The maximum atomic spin moment and gap between filled and empty levels of 12 point defects in crystals that contain chlorine, calculated at the rVV10 level with the unnamed code, are listed in the table.

```
crystal      crystal structure                                                                     defect  max. spin moment of an atom (μB)  gap between filled and empty levels (eV)
CrCl3                      R-3                                                 Co-doped, cell of 32 atoms                              2.58                                      1.24
BeCl2                     Ibam                                                 Se-doped, cell of 30 atoms                              0.36                                      0.97
ZrI2Cl2                   P2/c                                                I vacancy, cell of 29 atoms                              0.31                                      0.60
MnCl2                     R-3m                                                  O-doped, cell of 36 atoms                              4.32                                      0.52
NiIClO8                     R3                                                  N-doped, cell of 33 atoms                              1.50                                      0.47
MoCl3                     C2/m                                                  S-doped, cell of 32 atoms                              1.25                                      0.46
PaCl5                     C2/c                                                                   16.7% Hf                              0.37                                      0.16
Ag2ReCl6                   R-3                                           O interstitial, cell of 37 atoms                              1.69                                      0.04
Hg3Bi2S2Cl8               C2/m                                                                   16.7% Pb                              0.11                                      0.04
MgCl2                CdI2 type  Cl interstitial, +1% biaxial strain in the (0001) plane, cell of 73 atoms                              0.48                                      0.00
VClO                      Pmmn       V vacancy, +1.5% biaxial strain in the (001) plane, cell of 23 atoms                              1.24                                      0.00
CoCl2                     C2/m                                               Co vacancy, cell of 35 atoms                              2.51                                      0.00
```

A clear connection between gap between filled and empty levels and maximum atomic spin moment cannot be established from these data.